## Table of density, volume per atom and degree of spin polarisation near the Fermi level for crystals that contain iron

Each row gives one of 8 crystals that contain iron. The columns hold the density, volume per atom and degree of spin polarisation near the Fermi level, as calculated with PBEsol in VASP.

```
crystal     structure  density (g/cm³)  volume per atom (Å³)  degree of spin polarisation (%)
AlFeCu3Pd3      P-4m2              9.5                12.958                             61.4
Fe2SeO           R-3m              7.0                12.316                             43.2
FeNi2Pd        P4/mmm              9.8                11.791                             61.9
Fe5Ni            C2/m              8.4                11.078                             32.8
Fe3Co5             Pm              8.9                10.760                             51.0
FeCo3            R-3m              9.1                10.561                             50.2
NaFeO2           R-3m              4.4                10.496                              0.3
FeCoNi6         Fm-3m              9.2                10.493                             76.3
```

The degree of spin polarisation near the Fermi level ranges from 0.3 % for NaFeO2 to 76.3 % for FeCoNi6. Crystals with a higher degree of spin polarisation near the Fermi level mostly have a higher density as well. The tendency has exceptions. Fe2SeO and Fe5Ni do not fit the tendency. The degree of spin polarisation near the Fermi level is 43.2 % for Fe2SeO and 32.8 % for Fe5Ni. The density is 7.0 g/cm³ for Fe2SeO and 8.4 g/cm³ for Fe5Ni, so the density of Fe2SeO is lower.